# Density and mean nearest-neighbour distance of crystals that contain phosphorus, calculated

The table gives density and mean nearest-neighbour distance of 8 crystals that contain phosphorus. These are calculated values, obtained with PBEsol in VASP 6.6.1. The calculations do not give the mean atomic mass. The formula fixes it.

```
crystal,structure,mean atomic mass (u),density (g/cm³),mean nearest-neighbour distance (Å)
GaTlAsP,Pmm2,95.00,6.37,2.4659
AlGa2As2P,P1,57.87,4.39,2.4028
Al3GaIn2As3P3,Cm,58.17,4.17,2.4148
In5Sb3PN,R3m,98.44,5.72,2.5459
PdPtP,P-62m,110.82,12.72,2.3673
Al2GaP3,C222_1,36.10,2.95,2.3625
Co2Cu2AsP,P4mm,58.48,8.21,2.2435
In2AsP,Cm,83.88,5.20,2.5691
```

The density ranges from 2.95 g/cm³ for Al2GaP3 to 12.72 g/cm³ for PdPtP. In most cases, a higher mean atomic mass goes with a higher density.

In5Sb3PN and Co2Cu2AsP do not fit. With 98.44 u against 58.48 u, In5Sb3PN has the higher mean atomic mass. Its density, 5.72 g/cm³, is nonetheless lower than that of Co2Cu2AsP, 8.21 g/cm³. Why is In5Sb3PN less dense than Co2Cu2AsP despite heavier atoms? The volume per atom is larger: 28.57 Å³ for In5Sb3PN, 11.82 Å³ for Co2Cu2AsP. Since density is mass per atom over volume per atom, the extra volume outweighs the extra mass. With 58.17 u and 58.48 u, Al3GaIn2As3P3 and Co2Cu2AsP match in mean atomic mass. In density they differ, at 4.17 g/cm³ and 8.21 g/cm³.